### The lattice parameter a and formation energy of crystals of space group C222_1 that contain antimony

The table below lists the lattice parameter a and formation energy of 6 crystals of space group C222_1 that contain antimony, which I calculated with PBE in VASP. One column differs from the others: the mean atomic mass is given by the formula, not by the calculations.

| crystal | a (Å) | formation energy (eV/atom) | mean atomic mass (u) |
|---|---|---|---|
| Al3SbAs2 | 5.90 | -0.360 | 59 |
| K4CoSb2 | 5.93 | -0.176 | 66 |
| AlGaBSb3 | 5.95 | 0.098 | 79 |
| Ga3Sb2P | 5.98 | -0.211 | 81 |
| In3SbP2 | 6.20 | -0.164 | 88 |
| GaIn2Sb3 | 6.51 | -0.130 | 111 |

Every crystal holds the same rank in mean atomic mass as it does in lattice parameter a. I find the largest lattice parameter a for GaIn2Sb3, at 6.51 Å, and the smallest for Al3SbAs2, at 5.90 Å.